Calculated shear modulus, minimum optical phonon frequency and Poisson's ratio of crystals of three elements

The following data cover 11 crystals of three elements. Their shear modulus, minimum optical phonon frequency and Poisson's ratio were calculated with PET-MAD-S 1.6+D3(BJ), using UPET 0.3.1.

| crystal | structure | shear modulus (GPa) | min. optical phonon at Γ (cm⁻¹) | Poisson's ratio |
|---|---|---|---|---|
| MoTeSe | Pmn2_1 | 16.84 | 12 | 0.287 |
| GaIn5Se6 | Cm | 15.96 | 38 | 0.271 |
| Ga2InSb3 | Imm2 | 25.77 | 49 | 0.270 |
| MgZnSe2 | P3m1 | 21.36 | 55 | 0.327 |
| ZrSnS4 | P2/m | 21.67 | 61 | 0.246 |
| LiBiCl4 | C2/m | 10.19 | 65 | 0.253 |
| AlGa2As3 | Cmc2_1 | 40.24 | 66 | 0.257 |
| Ca2NF | P-3m1 | 33.76 | 66 | 0.301 |
| LiSbS2 | P-3m1 | 28.24 | 69 | 0.253 |
| Al2SbAs | P-4m2 | 33.44 | 82 | 0.264 |
| Sc5InN6 | C2/m | 151.17 | 140 | 0.197 |

Of the crystals listed, Sc5InN6 has the highest shear modulus (151.17 GPa) and LiBiCl4 the lowest shear modulus (10.19 GPa). Crystals with a higher shear modulus tend to have a higher minimum optical phonon frequency as well.

Ga2InSb3 is an exception: its shear modulus is higher than that of LiBiCl4 (25.77 GPa against 10.19 GPa), yet its minimum optical phonon frequency is lower (49 cm⁻¹ against 65 cm⁻¹). AlGa2As3 and Al2SbAs likewise break the trend. The shear modulus of AlGa2As3 is higher, at 40.24 GPa compared with 33.44 GPa, whereas its minimum optical phonon frequency is lower: 66 cm⁻¹ against 82 cm⁻¹ for Al2SbAs. The mean shear modulus is 64.30 GPa for the 3 crystals that contain indium and 25.72 GPa for the remainder.